# The band gaps of crystals that contain indium from calculation

The band gaps reported here for 18 crystals that contain indium are calculated values. I obtained them with MS2, as implemented in GPAW 26.7.0, and list them in the table. For the geometries, I used structures relaxed beforehand with a different method, PBEsol. The mean atomic mass column requires no calculation, as it is determined by the formula of each crystal.

```
crystal,structure,band gap (eV),mean atomic mass (u)
InCuO2,R-3m,0.35,52.59
AlIn3N4,P3m1,0.27,53.43
AlIn3N4,P-43m,0.52,53.43
AlGa2InO6,R3,2.91,37.72
NbInO4,P-4m2,2.30,45.29
Ga3InTl2P6,P-4m2,0.82,76.55
Ga2InP3,Imm2,1.78,57.86
Al3InO6,R3,4.03,29.18
InN,WC type,0.00,64.41
GaInSbP,R3m,0.37,84.32
InCuO2,P6_3/mmc,0.35,52.59
AlGaIn2O6,P-6m2,2.05,42.23
In2AsP,R-3m,0.00,83.88
In2BAs3,P3m1,0.00,77.54
InAlSb2,Pmn2_1,0.75,96.33
NbInO4,Cmmm,2.42,45.29
Ga3InSb4,P-4m2,0.17,101.38
AlGa2InAs4,Pm,0.63,72.62
```

Averaged over the 7 crystals that contain oxygen, the band gap is 2.06 eV. For the other crystals the mean is 0.48 eV. Crystals with a higher mean atomic mass tend to have a smaller band gap, although the trend is not strict. This does not hold for InAlSb2 and AlIn3N4 (P3m1). Although InAlSb2 has the higher mean atomic mass (96.33 u against 53.43 u), its band gap (0.75 eV) is larger than that of AlIn3N4 (P3m1) (0.27 eV). I also find the opposite behaviour for Ga3InTl2P6 and InCuO2 (R-3m), where the higher mean atomic mass belongs to Ga3InTl2P6 (76.55 u, compared with 52.59 u for InCuO2 (R-3m)) but the band gap of Ga3InTl2P6, 0.82 eV, is larger than the 0.35 eV obtained for InCuO2 (R-3m).